### Computed maximum atomic spin moments of crystals that contain oxygen

For 10 crystals that contain oxygen, maximum atomic spin moments were calculated with WC in SIESTA 5.4.2. The table sums up what came out. We did not relax the structures in this step. That had already been done with PBEsol. The mean atomic mass column is worked out from the formula and is not an output of the calculations.

```
crystal    structure  mean atomic mass (u)  max. spin moment of an atom (μB)
TaFeSn2O6      Fm-3m                  57.0                             3.981
MgFe2O4     I4_1/amd                  28.6                             3.864
FeHgPb2O4     P4/mmm                  91.9                             2.603
Mn2CoO4       spinel                  33.3                             2.182
Ba2LaRuO6        P-1                  61.1                             1.861
ZrRuPb2O6       I4mm                  70.3                             1.228
SrCaRu2O6       Imm2                  42.6                             1.215
Sr2RuS2O2     I4/mmm                  53.2                             1.183
La2MoN2O2      P-6m2                  62.0                             0.793
MgCdCu2O4         Pm                  41.0                             0.005
```

There is no obvious pattern connecting mean atomic mass with maximum atomic spin moment in the table.